The table lists the longitudinal speed of sound, band gap and transverse speed of sound of 10 crystals that contain potassium, calculated with PBEsol in Quantum ESPRESSO.

| crystal | structure | longitudinal speed of sound (km/s) | band gap (eV) | transverse speed of sound (km/s) |
|---|---|---|---|---|
| K4CdSb2 | R-3m | 2.79 | 0.841 | 1.479 |
| K3AgBr4 | Pm-3m | 3.02 | 1.339 | 1.589 |
| K3La2YTe6 | C2/m | 3.24 | 1.362 | 1.855 |
| K2HgO2 | I4/mmm | 3.31 | 2.144 | 1.791 |
| K3IO | Pm-3m | 3.69 | 1.108 | 2.201 |
| RbKF2 | P4/mmm | 3.99 | 5.675 | 2.202 |
| KTlO2 | R-3m | 4.16 | 0.961 | 2.139 |
| K3LiF4 | Pm-3m | 5.13 | 5.725 | 2.878 |
| KNa3H4 | Pm-3m | 5.43 | 2.771 | 3.363 |
| KLi3F4 | Pm-3m | 6.24 | 5.859 | 3.578 |

The largest band gap in the table belongs to KLi3F4, the smallest band gap to K4CdSb2. On the whole, a larger band gap goes with a higher transverse speed of sound. Compare K2HgO2 and K3IO: the first has the larger band gap, 2.144 eV against 1.108 eV, but its transverse speed of sound is lower, 1.791 km/s against 2.201 km/s.